# Crystals of space group P-6m2 and their volume per atom, formation energy, density of states near the Fermi level and density

So what's in the table: 15 crystals of space group P-6m2, with volume per atom, formation energy, density of states near the Fermi level and density for each, worked out using PBEsol in VASP.

| crystal | volume per atom (Å³) | formation energy (eV/atom) | DOS within 0.2 eV of the Fermi level (states/eV per atom) | density (g/cm³) |
|---|---|---|---|---|
| NiAgIr6 | 14.04 | 0.3427 | 1.741 | 19.52 |
| Ta3Te2Se | 19.11 | 0.0020 | 0.794 | 12.70 |
| TaRuN2 | 10.37 | −0.2277 | 0.890 | 12.41 |
| InCu4Bi | 16.23 | 0.2421 | 0.319 | 9.86 |
| Fe7Co | 9.81 | 0.0055 | 1.292 | 9.52 |
| TiCo4Ge | 11.27 | −0.1917 | 1.008 | 8.75 |
| In6AgHg | 24.01 | 0.0371 | 0.397 | 8.62 |
| NbMoAs2 | 16.33 | −0.1324 | 0.705 | 8.61 |
| Cr3Fe3Sn2 | 13.55 | 0.1572 | 0.768 | 8.59 |
| Nb4VC2N3 | 10.46 | −0.9058 | 0.489 | 7.75 |
| VAg2PbO4 | 15.51 | −0.8266 | 0.191 | 7.20 |
| ZnCr4SiC2 | 10.48 | −0.1746 | 0.682 | 6.45 |
| Ga2CuSiN4 | 10.29 | −0.2917 | 0.172 | 5.79 |
| Al9Ni | 15.47 | −0.0681 | 0.391 | 3.24 |
| Na2NCl | 18.74 | −0.8675 | 0.274 | 2.11 |

There's a general trend here: the higher the density, the higher the density of states near the Fermi level, more or less. One exception is InCu4Bi against Cr3Fe3Sn2: InCu4Bi has the higher density (9.86 g/cm³ versus 8.59 g/cm³), but its density of states near the Fermi level is lower, 0.319 states/eV per atom versus 0.768 states/eV per atom. The range of density runs from 2.11 g/cm³ for Na2NCl up to 19.52 g/cm³ for NiAgIr6.